For 10 point defects in crystals that contain phosphorus, the maximum gap near the Fermi level, change in volume per atom and distance to the site's neighbours given here were computed with r2SCAN, using the unnamed code.

| crystal | crystal structure | defect | max. gap near the Fermi level (eV) | change in volume (%) | mean distance to neighbours (Å) |
|---|---|---|---|---|---|
| Sr2ZnBiP | P2_1/m | Ge-doped, cell of 30 atoms | 0.465 | -1.46 | 2.46 |
| ZnSnP2 | I-42d | Br-doped, cell of 32 atoms | 0.410 | 2.45 | 2.78 |
| In3AgP2Se2 | P-4m2 | Te-doped, cell of 32 atoms | 0.244 | 3.14 | 2.88 |
| Ga3As2P | I-4m2 | C-doped, cell of 30 atoms | 1.460 | -4.03 | 2.02 |
| AlGa2P3 | P3m1 | Pb-doped, cell of 36 atoms | 1.035 | 2.51 | 2.66 |
| Al7GaP8 | Pm | S-doped, cell of 32 atoms | 2.063 | 0.06 | 2.43 |
| Ga3B4P7 | I-4m2 | 12.5% Sn | 0.566 | 5.86 | 2.45 |
| ZrP2S6 | P4_2/m | Sn-doped, cell of 36 atoms | 1.840 | 3.65 | 2.42 |
| CdSiP2 | I-42d | Se-doped, cell of 32 atoms | 0.680 | 2.36 | 2.51 |
| Al2Ga4P5N | C2 | 8.33% Ge | 0.759 | 0.46 | 2.29 |

At 2.063 eV, the maximum gap near the Fermi level of S-doped Al7GaP8 is the largest listed, whereas that of Te-doped In3AgP2Se2, at 0.244 eV, is the smallest. There is a broad tendency for the maximum gap near the Fermi level to move opposite to the distance to the site's neighbours, so that a larger distance to the site's neighbours mostly comes with a smaller maximum gap near the Fermi level.

Among the crystals that break the pattern are Pb-doped AlGa2P3 and Ga3B4P7 with 12.5% Sn, where a larger distance to the site's neighbours for Pb-doped AlGa2P3 (2.66 Å against 2.45 Å) goes with a larger maximum gap near the Fermi level (1.035 eV against 0.566 eV). The crystals Ge-doped Sr2ZnBiP and S-doped Al7GaP8 have nearly the same distance to the site's neighbours, 2.46 Å and 2.43 Å, but their maximum gap near the Fermi level differs clearly, at 0.465 eV and 2.063 eV.